Calculated values of the maximum shift of a host atom, maximum atomic spin moment, outward shift of the neighbours and maximum gap near the Fermi level follow for 8 point defects in crystals that contain boron. The method is PBEsol, and the program is the unnamed code.

| crystal | crystal structure | defect | max. shift of a host atom (Å) | max. spin moment of an atom (μB) | mean outward shift of neighbours (Å) | max. gap near the Fermi level (eV) |
|---|---|---|---|---|---|---|
| BaInBO3F2 | P-62c | B vacancy, cell of 47 atoms | 0.41 | 0.653 | 0.1 | 2.6 |
| GaBO3 | R-3c | B vacancy, cell of 39 atoms | 0.04 | 0.743 | 0.0 | 3.1 |
| SnPbB2O6 | R-3 | B vacancy, cell of 39 atoms | 0.61 | 0.161 | 0.2 | 2.9 |
| BC2N | P222_1 | N vacancy, −0.8% biaxial strain in the (010) plane, cell of 63 atoms | 0.14 | 0.176 | 0.1 | 1.1 |
| NaMgBO3 | C2/c | B vacancy, cell of 35 atoms | 0.56 | 0.814 | 0.0 | 3.2 |
| FeBO3 | R-3c | B-on-Fe antisite, cell of 40 atoms | 0.34 | 3.637 | -0.1 | 0.7 |
| KZn2BBr2O3 | R32 | B vacancy, cell of 35 atoms | 0.13 | 0.706 | 0.1 | 2.8 |
| AlBN2 | Pmc2_1 | N vacancy (next to 2 Al and 2 B), cell of 63 atoms | 0.27 | 0.057 | 0.0 | 1.8 |

The maximum gap near the Fermi level ranges from 0.7 eV for the B-on-Fe antisite in FeBO3 to 3.2 eV for the B vacancy in NaMgBO3. No clear connection between the outward shift of the neighbours and the maximum gap near the Fermi level can be seen here.